Table of mean nearest-neighbour distance, band gap and formation energy for crystals that contain sulfur

In the table I have put together the mean nearest-neighbour distance, band gap and formation energy of 16 crystals that contain sulfur. I calculated every value myself in VASP 6.6.1 at the r2SCAN level.

```
crystal,structure,mean nearest-neighbour distance (Å),band gap (eV),formation energy (eV/atom)
Mg5PbSe3S3,Cm,2.503,2.57,-1.35
HfTeS,R3m,2.671,0.45,-1.22
BaAg2S2,P-3m1,2.763,1.28,-1.03
Zn4TeSe2S,P-42m,2.427,1.58,-0.78
Cd2SeS,P6_3mc,2.576,1.17,-0.77
Mg2ZnGe3S6,P2/m,2.623,0.00,-0.72
In4TeS3,P2_1,2.579,1.49,-0.60
SnPb3S4,Pm-3m,2.970,0.00,-0.59
Cd4TeSe2S,Pmmm,2.796,0.00,-0.58
Nb6C5S,P-31m,2.246,0.00,-0.57
Be4TeS7,F-43m,2.124,0.00,-0.52
PtS,P4_2/m,2.326,0.40,-0.51
Cd4Hg2Se3S3,P-3m1,2.777,0.00,-0.45
GaAgHg2SeS3,Cm,2.404,0.42,-0.40
CdAu2SnS4,I-42m,2.474,0.00,-0.28
SbS,NiAs type,2.888,0.00,0.13
```

In general I found that a higher formation energy goes together with a smaller band gap, but not in every case. I noticed at least one case that does not fit. With -0.40 eV/atom, the formation energy of GaAgHg2SeS3 is higher than the -0.72 eV/atom of Mg2ZnGe3S6, but the band gap of GaAgHg2SeS3 is larger, at 0.42 eV against 0.00 eV. Of all the crystals in the table, SbS has the highest formation energy (0.13 eV/atom) and Mg5PbSe3S3 the lowest (-1.35 eV/atom). Calculations like these do not show whether all of these crystals can actually be made, and some of them exist only on paper.